**Lattice parameter a and density for crystals of the CdI2 type**

Below are lattice parameter a and density of 7 crystals of the CdI2 type. All values were calculated with SevenNet-0 in SevenNet.

```
crystal  a (Å)  density (g/cm³)
Ti2N     3.024             4.90
BaGe2    4.373             5.42
BaSn2    4.833             5.64
V2C      2.901             5.74
MnFe2    3.983             8.19
CoNi2    2.484             8.98
NbMo2    4.510             9.46
```

Between the density and the lattice parameter a of these crystals no clear connection appears. The density barely separates BaSn2 from V2C (5.64 g/cm³, 5.74 g/cm³). The lattice parameter a does: 4.833 Å for BaSn2, 2.901 Å for V2C. Lattice parameter a ranges from 2.484 Å for CoNi2 to 4.833 Å for BaSn2.